## Calculated density of states near the Fermi level and defect formation energy of point defects in crystals that contain tantalum

We used Quantum ESPRESSO with PBE to calculate the density of states near the Fermi level and defect formation energy of 11 point defects in crystals that contain tantalum. The table shows the values.

| crystal | crystal structure | defect | DOS within 0.4 eV of the Fermi level (states/eV per atom) | defect formation energy (eV) |
|---|---|---|---|---|
| Hf3TaNb2C6 | P-3m1 | Hf vacancy (site 2 of 2), cell of 35 atoms | 0.258 | 6.6 |
| Ta4Nb2CN5 | Pm | Nb vacancy (6-fold site), cell of 23 atoms | 0.279 | 5.9 |
| TaC | I4/mmm | N interstitial, −2% biaxial strain in the (001) plane, cell of 33 atoms | 0.290 | 4.6 |
| TaWSi4 | C2/m | W vacancy, cell of 35 atoms | 0.292 | 3.7 |
| TaCo6Mo | P4/mmm | Mo vacancy, cell of 31 atoms | 1.003 | 2.8 |
| Ti2TaVSi4 | Pmm2 | Si-on-Ti antisite (next to 8 Si and 4 V), cell of 32 atoms | 0.593 | 2.0 |
| TiTaCN | R3m | N vacancy, cell of 27 atoms | 0.372 | 1.9 |
| ZrTa4C5 | C2/m | C vacancy (next to 5 Ta and 1 Zr), cell of 29 atoms | 0.316 | 0.6 |
| TaWSi2C4 | P3m1 | C vacancy (next to 3 Ta and 1 W), cell of 31 atoms | 0.321 | 0.3 |
| Ta7W | Im-3m | Ta-on-W antisite, cell of 32 atoms | 1.213 | 0.0 |
| Ti3TaSi2Ge2 | Pmmm | Ti-on-Ta antisite, cell of 32 atoms | 0.619 | -0.7 |

The defect formation energy is highest for the Hf vacancy in Hf3TaNb2C6 and lowest for the Ti-on-Ta antisite in Ti3TaSi2Ge2. In general, a higher density of states near the Fermi level goes with a lower defect formation energy, with some exceptions. Compare the Mo vacancy in TaCo6Mo and the C vacancy in TaWSi2C4. The density of states near the Fermi level is 1.003 states/eV per atom for the Mo vacancy in TaCo6Mo and 0.321 states/eV per atom for the C vacancy in TaWSi2C4. The defect formation energy of the Mo vacancy in TaCo6Mo, 2.8 eV, is nevertheless higher than that of the C vacancy in TaWSi2C4, 0.3 eV.